This entry gives the calculated minimum direct gaps for 11 crystals that contain lead, obtained with PBEsol in SIESTA. The geometries rest on a prior relaxation with r2SCAN, a different method from the one used for the values. The mean atomic mass listed here derives from the formula and needs no calculation.

\begin{tabular}{lrrr}
\hline
crystal & structure & minimum direct gap (eV) & mean atomic mass (u) \\
\hline
BaScNbPbO6 & R3 & 2.7 & 58 \\
ZrTi2Pb3O9 & Cmmm & 2.1 & 64 \\
Pb6Te5Se & P-3m1 & 0.7 & 163 \\
Ba2ZrPbO6 & Fm-3m & 2.1 & 67 \\
Ba3Nb2PbO9 & P6\_3/mmc & 2.9 & 63 \\
Li2GePbS4 & I-42m & 2.2 & 53 \\
CaTi2PbO6 & Pmm2 & 2.7 & 44 \\
ZrAl2PbO6 & R32 & 2.7 & 45 \\
Ba2HfPbO6 & P4/mmm & 0.6 & 76 \\
Pb8TeSe7 & C2/m & 0.3 & 146 \\
ZnWPb2O6 & Fm-3m & 2.7 & 76 \\
\hline
\end{tabular}

The minimum direct gap ranges from 0.3 eV for Pb8TeSe7 to 2.9 eV for Ba3Nb2PbO9. Crystals with a higher mean atomic mass tend to have a smaller minimum direct gap, though not in every case.

Ba3Nb2PbO9 runs against this trend. Its mean atomic mass is higher than that of CaTi2PbO6 (63 u against 44 u), yet its minimum direct gap is larger (2.9 eV against 2.7 eV). The mean minimum direct gap is 2.3 eV for the 8 crystals that contain oxygen and 1.1 eV for all other entries.